Calculated minimum direct gap, effective electron mass and formation energy of crystals that contain nitrogen

For 8 crystals that contain nitrogen, minimum direct gap, effective electron mass and formation energy were calculated with PBE in GPAW 26.7.0 and are tabulated below.

| crystal | structure | minimum direct gap (eV) | electron mass (mₑ) | formation energy (eV/atom) |
|---|---|---|---|---|
| Ca3NF3 | Pm-3m | 2.2 | 0.48 | −2.8037 |
| ZrSiN2O | Cc | 3.3 | 2.25 | −1.7550 |
| Sc3In2N5 | Immm | 1.2 | 0.48 | −0.9811 |
| ZrSi5N8 | Pm | 2.7 | 1.12 | −0.9554 |
| HfSi4GeN8 | F-43m | 2.9 | 0.28 | −0.7162 |
| YAl2In3N6 | Cm | 0.9 | 0.16 | −0.5653 |
| Mg2GeSnN4 | Pc | 1.7 | 0.20 | −0.4264 |
| Ge3Sn3N8 | R3 | 0.5 | 0.12 | 0.2674 |

The effective electron mass spans from 0.12 mₑ for Ge3Sn3N8 to 2.25 mₑ for ZrSiN2O. Broadly, a crystal with a higher formation energy has a smaller effective electron mass.

This does not hold for ZrSi5N8 and Ca3NF3. Although ZrSi5N8 has the higher formation energy (−0.9554 eV/atom against −2.8037 eV/atom), its effective electron mass of 1.12 mₑ is larger than the 0.48 mₑ of Ca3NF3. The 3 crystals that contain silicon have a mean effective electron mass of 1.22 mₑ, the others one of 0.29 mₑ.